Crystals of space group Ccce that contain platinum: lattice parameter b and volume per atom

The following table gives lattice parameter b and volume per atom for each of 7 crystals of space group Ccce that contain platinum, as calculated at the r2SCAN level in VASP 6.6.1.

```
crystal    b (Å)  volume per atom (Å³)
PtSn4    11.4665                23.950
PtSb4    12.3658                25.503
PtSi4     9.9060                15.294
PtPb4    12.2473                27.856
Al4Pt    11.5998                17.495
PtGe4    10.2660                17.780
Cd4Pt    12.2957                23.950
```

Of all entries, PtSi4 shows the smallest volume per atom, 15.294 Å³, and PtPb4 the largest, 27.856 Å³. When the crystals are compared pairwise, the one with the larger volume per atom mostly has the larger lattice parameter b too. Against this trend, PtSn4 has a larger volume per atom than Al4Pt (23.950 Å³ versus 17.495 Å³), and still the lattice parameter b of PtSn4 is smaller: 11.4665 Å against 11.5998 Å. For PtSi4 15.294 Å³, PtGe4 17.780 Å³, PtSn4 23.950 Å³, PtPb4 27.856 Å³, where a single element is exchanged for heavier members of its group, each step raises the volume per atom.